### Computed lattice parameter b, lattice parameter a and Young's modulus for crystals of space group Immm that contain sulfur

Here you'll find 13 crystals of space group Immm that contain sulfur. For each, the lattice parameter b, lattice parameter a and Young's modulus were calculated with PET-OMAD-S in UPET 0.3.1.

```
crystal  b (Å)   a (Å)  Young's modulus (GPa)
Sc2TeS2  5.063  3.8552                   79.5
Mg5Se4S  5.398  3.8124                  106.6
La2YS3   5.711  3.9948                   84.5
MgPb2S3  5.760  3.9248                   81.2
Ca5Se4S  5.824  4.1116                   83.1
SnPb4S5  5.870  4.1508                   65.5
La3SeS2  5.895  4.1642                   56.3
Pb5SeS4  5.949  4.2003                   63.4
Pb3SeS2  5.978  4.2207                   62.4
Ba3Se2S  6.495  4.5823                   54.6
Ba5Se4S  6.522  4.6054                   53.7
Na2PtS2  6.603  3.5240                   30.4
Cs2PtS2  7.387  3.6835                   45.3
```

In most cases, the crystals with a higher Young's modulus show a smaller lattice parameter b. Not every pair fits. The Young's modulus of La2YS3 is higher than that of Sc2TeS2 (84.5 GPa against 79.5 GPa), and still the lattice parameter b of La2YS3 is larger (5.711 Å against 5.063 Å).